This table summarises the volume per atom and density of 11 crystals that contain lead. Each value comes from a PBEsol calculation run in VASP 6.6.1.

| crystal | structure | volume per atom (Å³) | density (g/cm³) |
|---|---|---|---|
| BaPtPb | P2_13 | 31.21 | 9.57 |
| Si5SnPbC5 | P3m1 | 13.85 | 5.26 |
| LiAuRh2Pb8 | P422 | 22.76 | 12.57 |
| Si3Ge5Pb2 | Imm2 | 24.70 | 5.79 |
| CaHfSnPbO6 | F-43m | 13.44 | 7.91 |
| ZrRu2Pb3O9 | Cmmm | 12.82 | 9.14 |
| PbSnS2 | P4/mmm | 24.76 | 6.54 |
| BaPb2 | CdI2 type | 36.33 | 8.41 |
| YbPbTe2 | R-3m | 32.10 | 8.22 |
| CaZr2PbO6 | P4mm | 14.23 | 6.14 |
| CaPbSe2 | P4/mmm | 27.06 | 6.22 |

The density does not appear to follow the volume per atom in any consistent way here. Density follows directly from two quantities: the mean atomic mass in u and the volume per atom in Å³. Their ratio, multiplied by 1.6605, is the density in g/cm³. Of the crystals listed, BaPb2 has the largest volume per atom (36.33 Å³) and ZrRu2Pb3O9 the smallest (12.82 Å³). The 3 crystals that contain oxygen have a mean volume per atom of 13.50 Å³, compared with 26.60 Å³ for the rest.